### Calculated effective electron mass, band gap, volume per atom and effective hole mass for crystals of space group P3m1

We calculated effective electron mass, band gap, volume per atom and effective hole mass for 17 crystals of space group P3m1. The method was PBEsol and the program was VASP 6.6.1. The results are collected in the table below.

```
crystal      electron mass (mₑ)  band gap (eV)  volume per atom (Å³)  hole mass (mₑ)
NaSbTeSe                  0.104            0.3                  33.5             0.1
ZnCd7Se8                  0.057            0.5                  27.5             0.2
ZnBeCdTe3                 0.108            1.2                  27.9             0.3
CdS                       0.113            1.0                  24.8             0.3
MgZn2BeTe4                0.132            1.6                  27.7             0.3
MgCd7Se2S6                0.110            0.8                  25.4             0.3
Mg2HgS3                   0.154            1.1                  23.5             0.4
GaB3P2N2                  0.343            0.5                  10.1             0.4
ZnCdSnTe3                 0.415            0.5                  34.9             0.4
Mg3Zn5SeS7                0.186            1.7                  20.8             0.4
Ag2ICl                    0.208            0.8                  29.4             0.5
Mg4Te2SeS                 0.211            1.7                  28.6             0.5
YAlB2N4                   1.587            1.0                   9.5             0.8
ZrHfSnPb3O9               0.353            3.0                  14.1             0.9
Al7BN8                    0.365            4.0                   9.9             0.9
LaLu3O6                   1.470            3.8                  13.4             1.2
Si3GeO8                   0.586            4.7                  18.0             1.8
```

Most crystals with a larger effective hole mass also have a larger effective electron mass. This is a tendency, not a strict rule. Not every pair fits. Compare Ag2ICl (effective hole mass 0.5 mₑ, effective electron mass 0.208 mₑ) with ZnCdSnTe3 (effective hole mass 0.4 mₑ, effective electron mass 0.415 mₑ). The effective hole mass is larger for Ag2ICl, and yet the effective electron mass is smaller. Of all the crystals here, YAlB2N4 has the largest effective electron mass, with 1.587 mₑ. The smallest effective electron mass is found for ZnCd7Se8, with 0.057 mₑ.